**Calculated lattice parameter a and bulk modulus of crystals of space group I4mm**

For this entry we calculated the lattice parameter a and bulk modulus of 10 crystals of space group I4mm, using HSE06 as implemented in the unnamed plane-wave code.

```
crystal       a (Å)  bulk modulus (GPa)
SrAuGe3      4.5799                  72
SrPdGe3      4.4747                  78
BaCa3Sb2O    4.7784                  38
In4Bi3Sb     6.9003                  33
BaIn2AuGe    4.6968                  53
SrCuGe3      4.4650                  67
BaSr2CaSb2O  4.9676                  36
SrAgGe3      4.5598                  62
BaAl2AuGe    4.4502                  67
BaAuSi2Ge    4.5573                  73
```

No crystal in the table has a bulk modulus above that of SrPdGe3 (78 GPa) or below that of In4Bi3Sb (33 GPa). The bulk modulus and the lattice parameter a mostly move in opposite directions here, with a few crystals out of step. Take BaAuSi2Ge (bulk modulus 73 GPa, lattice parameter a 4.5573 Å) and BaAl2AuGe (bulk modulus 67 GPa, lattice parameter a 4.4502 Å). The first has the higher bulk modulus, but its lattice parameter a is larger, which goes against the trend. For SrCuGe3 67 GPa, SrAgGe3 62 GPa, SrAuGe3 72 GPa, where one element steps down its group, the bulk modulus follows no single direction. For the 7 entries that contain germanium, the mean bulk modulus comes to 67 GPa. For all other entries it is 36 GPa.